Table of distance to the site's neighbours and change in volume per atom for point defects in crystals that contain carbon

The following table holds calculated values of the distance to the site's neighbours and change in volume per atom for 15 point defects in crystals that contain carbon. The calculations were done with SevenNet-0 in SevenNet 0.13.0.

| crystal | crystal structure | defect | mean distance to neighbours (Å) | change in volume (%) |
|---|---|---|---|---|
| Si3SnC4 | P-43m | Ga-doped, cell of 32 atoms | 2.045 | 1.402 |
| GeSn4C3 | P-43m | 6.25% Ga | 2.186 | -1.642 |
| SiGe2C | P3m1 | As-doped, cell of 36 atoms | 2.134 | 0.249 |
| NbWCN | Pmm2 | 25% Bi | 2.471 | 5.501 |
| Nb5C2N3 | Cm | Hf-doped, cell of 30 atoms | 2.279 | 0.702 |
| Si5Ge2C3 | C2 | 6.67% Al | 2.073 | 0.567 |
| TiNbInC | P-6m2 | Ag-doped, cell of 32 atoms | 3.110 | -0.277 |
| Al4CO4 | Cmc2_1 | 12.5% Pb | 2.320 | 5.391 |
| TiNbCN | R3m | Zr-doped, cell of 28 atoms | 2.241 | 2.040 |
| Si7SnC8 | R3m | 4.17% B | 2.028 | 1.044 |
| ThCN | C2/m | Zr-doped, cell of 24 atoms | 2.224 | -3.421 |
| Si5C | P-6m2 | As-doped, cell of 36 atoms | 2.396 | 0.291 |
| NiCO3 | R-3c | Au-doped, cell of 40 atoms | 2.241 | 2.329 |
| TiTa2CN2 | Pm | 25% B | 2.209 | 0.738 |
| Nb3CN2 | P-6m2 | Mo-doped, cell of 24 atoms | 2.252 | -0.744 |

No clear tendency is found when the change in volume per atom is compared with the distance to the site's neighbours in this set.